Calculated longitudinal speed of sound, Young's modulus, minimum optical phonon frequency and Poisson's ratio of crystals of space group Imm2

This table contains 13 crystals of space group Imm2. For each, the longitudinal speed of sound, Young's modulus, minimum optical phonon frequency and Poisson's ratio were calculated with MACE-MPA-0 in MACE 0.3.16.

```
crystal	longitudinal speed of sound (km/s)	Young's modulus (GPa)	min. optical phonon at Γ (cm⁻¹)	Poisson's ratio
Mg2Zn2CdTe5	3.532	39	31.1	0.3301
AlGa6Sb7	4.028	65	35.0	0.2813
SrGe6N8	5.410	120	42.7	0.2584
Ba2Si3	3.868	43	59.1	0.3064
Na2In2SeO3	4.023	52	68.5	0.3369
Hf2AlC	4.612	180	86.4	0.2687
Hf2Ti2AlN5	7.102	352	89.1	0.2734
TaNb3C4	6.956	232	114.3	0.3800
ZrHf3N4	6.187	377	115.5	0.2583
B3SbAsP	6.948	166	118.4	0.3220
AlCuAg	4.151	63	123.8	0.3938
NbMoN2	8.277	409	153.3	0.3220
Al3Co	6.093	90	185.5	0.3660
```

- Crystals with a higher Young's modulus tend to have a higher longitudinal speed of sound.
- Hf2AlC and Al3Co depart from this tendency. The Young's modulus of Hf2AlC is higher (180 GPa against 90 GPa), but its longitudinal speed of sound is lower (4.612 km/s against 6.093 km/s).
- ZrHf3N4 and TaNb3C4 form another exception. Of the two, ZrHf3N4 has the higher Young's modulus, 377 GPa against 232 GPa, but its longitudinal speed of sound of 6.187 km/s is lower than the 6.956 km/s of TaNb3C4.